Here are the density, elastic constant C33 and Debye temperature I got for 10 crystals of three elements. All values were calculated in UPET with PET-MAD-S 1.6.

```
crystal   structure  density (g/cm³)  C33 (GPa)  elastic Debye temperature (K)
Hf2TiC3       P-3m1            10.38        434                          596.5
GeSn6Pb9        R3m             7.23         61                          138.9
AlIn2As3      I-4m2             5.04         87                          271.8
AlInP2         P3m1             3.67        153                          368.1
Zn5Se4S       I-4m2             5.08         89                          291.7
Si4GeC5         I-4             3.82        352                          995.7
ScBS3          R-3c             2.62         94                          462.9
Zr2GaSb3      P-4m2             7.53        163                          304.5
Zn5Te4S         R3m             5.41         99                          241.6
Sr2LiPt         R3m             4.76         36                          163.5
```

There was a general tendency for a higher elastic constant C33 to go with a higher Debye temperature. Zr2GaSb3 and ScBS3 did not fit this. The elastic constant C33 of Zr2GaSb3 was higher (163 GPa against 94 GPa), but its Debye temperature was lower, 304.5 K against 462.9 K. The lowest Debye temperature belonged to GeSn6Pb9 (138.9 K) and the highest Debye temperature to Si4GeC5 (995.7 K).